### Point defects in crystals that contain vanadium: calculated change in volume per atom, maximum gap near the Fermi level and distance to the site's neighbours

The following values of change in volume per atom, maximum gap near the Fermi level and distance to the site's neighbours were obtained from PBE calculations in VASP 6.6.1 for 7 point defects in crystals that contain vanadium.

| crystal | crystal structure | defect | change in volume (%) | max. gap near the Fermi level (eV) | mean distance to neighbours (Å) |
|---|---|---|---|---|---|
| VCu3S4 | P-43m | Sn-doped, cell of 32 atoms | 3.15 | 1.1 | 2.419 |
| VCoSi | half-Heusler | 12.5% Ti | 1.01 | 0.5 | 2.400 |
| VBi2AsO8 | I-4 | Si-doped, cell of 24 atoms | 2.49 | 1.4 | 2.397 |
| VCdAgO4 | Pnma | Cu-doped, cell of 28 atoms | -1.48 | 1.0 | 2.187 |
| NbVO5 | Cm | Ta-doped, cell of 28 atoms | -0.47 | 1.7 | 1.923 |
| LiMgVO4 | Cmcm | N-doped, cell of 28 atoms | 1.19 | 2.1 | 1.809 |
| V2O5 | Pnma | N-doped, cell of 28 atoms | -4.05 | 0.8 | 1.673 |

On the whole, a larger change in volume per atom goes together with a larger distance to the site's neighbours in this table. One exception concerns N-doped LiMgVO4 and Cu-doped VCdAgO4. The change in volume per atom is larger for N-doped LiMgVO4 (1.19 %) than for Cu-doped VCdAgO4 (-1.48 %), while the distance to the site's neighbours of N-doped LiMgVO4, at 1.809 Å, is smaller than that of Cu-doped VCdAgO4, at 2.187 Å.